Using VASP with PBEsol, we calculated the band gap and effective hole mass of 9 crystals that contain scandium. The results are tabulated here. Crystal structures were relaxed beforehand with PBE. The mean atomic mass is not a calculated result but follows from the formula.

\begin{tabular}{lrrr}
\hline
crystal & mean atomic mass (u) & band gap (eV) & hole mass (mₑ) \\
\hline
YSc4Ga2InN8 (C222) & 39.69 & 1.14 & 0.3 \\
ScInN2 (R-3m) & 46.95 & 1.80 & 0.4 \\
Y2ScInN4 (R3m) & 49.20 & 0.80 & 0.4 \\
Sc4In3N7 (C2/m) & 44.45 & 1.35 & 0.5 \\
Sc3GaIn2N6 (C2/m) & 43.19 & 0.32 & 0.6 \\
Sc4Ti3O12 (R-3) & 27.13 & 2.57 & 1.0 \\
Sc3Zn2GaO8 (Cm) & 33.10 & 2.55 & 1.2 \\
ScZnGaO4 (Imma) & 34.87 & 2.46 & 1.3 \\
LaSc2AlO6 (P3m1) & 35.18 & 2.97 & 1.3 \\
\hline
\end{tabular}

Where the band gap is larger, the mean atomic mass is usually lower. For ScInN2 and YSc4Ga2InN8, the trend is reversed: 1.80 eV against 1.14 eV in band gap, but 46.95 u against 39.69 u in mean atomic mass, so the mean atomic mass of ScInN2 is higher. Among all entries, LaSc2AlO6 has the largest band gap at 2.97 eV, while Sc3GaIn2N6 has the smallest at 0.32 eV.